**Calculated maximum atomic spin moment and maximum gap near the Fermi level of point defects in crystals that contain indium**

Table contents: maximum atomic spin moment and maximum gap near the Fermi level of 9 point defects in crystals that contain indium, from PBEsol calculations performed with Quantum ESPRESSO.

\begin{tabular}{lrrrr}
\hline
crystal & crystal structure & defect & max. spin moment of an atom (μB) & max. gap near the Fermi level (eV) \\
\hline
Al2Ga3InN6 & P3m1 & Mn-doped, cell of 36 atoms & 3.0 & 0.30 \\
AlGa4InP6 & Cm & Ga-on-P antisite (site 2 of 6), cell of 24 atoms & 0.0 & 0.36 \\
Mg3GaInO6 & R3m & P-doped, cell of 33 atoms & 0.3 & 1.26 \\
MgGaInO4 & R3m & 6.25\% N & 0.5 & 1.31 \\
ScGa2InO6 & R3 & 16.7\% N & 0.6 & 1.63 \\
ScAlIn2O6 & P-6m2 & Sc vacancy, cell of 39 atoms & 0.5 & 1.65 \\
AlGa2InO6 & Cm & Ga vacancy (4-fold site), cell of 29 atoms & 0.6 & 1.99 \\
AlInO3 & P6\_3/mmc & Al vacancy, cell of 29 atoms & 0.5 & 2.27 \\
Al3InO6 & R3 & 16.7\% N & 0.6 & 2.40 \\
\hline
\end{tabular}

Among the listed crystals, maximum gap near the Fermi level is largest for Al3InO6 with 16.7% N (2.40 eV) and smallest for Mn-doped Al2Ga3InN6 (0.30 eV). No clear relation between maximum atomic spin moment and maximum gap near the Fermi level is apparent in this set.